We begin with a table of 7 crystals that contain manganese and their maximum zone-centre phonon frequency without LO shift, maximum atomic spin moment and density. The values come from calculations with rev-vdW-DF2, carried out in VASP 6.6.1.

```
crystal             max. phonon at Γ, no LO shift (cm⁻¹)  max. spin moment of an atom (μB)  density (g/cm³)
MnCl2 (CdI2 type)                                 247.17                               4.4              3.1
MnTe (zinc blende)                                181.98                               4.2              4.9
MnBr2 (rutile)                                    186.08                               4.4              4.5
MnI2 (CdI2 type)                                  179.59                               4.3              5.2
MnCl2 (R-3m)                                      246.45                               4.4              3.1
MnBr2 (CdI2 type)                                 206.51                               4.4              4.5
MnH2O2 (P-3m1)                                   3607.29                               4.5              3.3
```

Of all the crystals listed, MnH2O2 has the highest maximum zone-centre phonon frequency without LO shift, at 3607.29 cm⁻¹. The lowest maximum zone-centre phonon frequency without LO shift belongs to MnI2, at 179.59 cm⁻¹. If we compare the density with the maximum zone-centre phonon frequency without LO shift, we see a general tendency for a higher density to come with a lower maximum zone-centre phonon frequency without LO shift. An exception is MnH2O2. Its density (3.3 g/cm³) is higher than that of MnCl2 (R-3m) (3.1 g/cm³), while its maximum zone-centre phonon frequency without LO shift (3607.29 cm⁻¹) is higher than that of MnCl2 (R-3m) (246.45 cm⁻¹). The series MnCl2 (CdI2 type) 247.17 cm⁻¹, MnBr2 (CdI2 type) 206.51 cm⁻¹, MnI2 179.59 cm⁻¹ differs in a single element, taken further down the same group each time. Along it the maximum zone-centre phonon frequency without LO shift drops at every step.